Here we give the density and band gap of 9 crystals that contain fluorine. The values come from PBE+D3(BJ) calculations in the unnamed plane-wave code. Unlike the other columns, the mean atomic mass follows directly from the formula.

```
crystal   structure  mean atomic mass (u)  density (g/cm³)  band gap (eV)
BaBrF    PbFCl type                 78.74              5.2            4.8
CdF2       fluorite                 50.14              6.2            3.0
KBF3           P3m1                 21.38              2.4            0.0
CdF2         P6_3mc                 50.14              6.0            2.9
CaF2       fluorite                 26.02              3.2            7.3
ZrF2           P3m1                 43.07              4.5            0.3
BeF            R-3m                 14.01              2.6            0.0
OF3           Im-3m                 18.25              2.6            0.0
BaF2       fluorite                 58.44              4.9            6.8
```

Crystals with a higher mean atomic mass mostly have a larger band gap as well. There are exceptions. Among the departures from this tendency is CdF2 (fluorite). Its mean atomic mass of 50.14 u exceeds the 26.02 u of CaF2, whereas its band gap (3.0 eV) is smaller than the 7.3 eV found for CaF2.

Expect the PBE+D3(BJ) band gaps to be somewhat smaller than measured values, as is usual.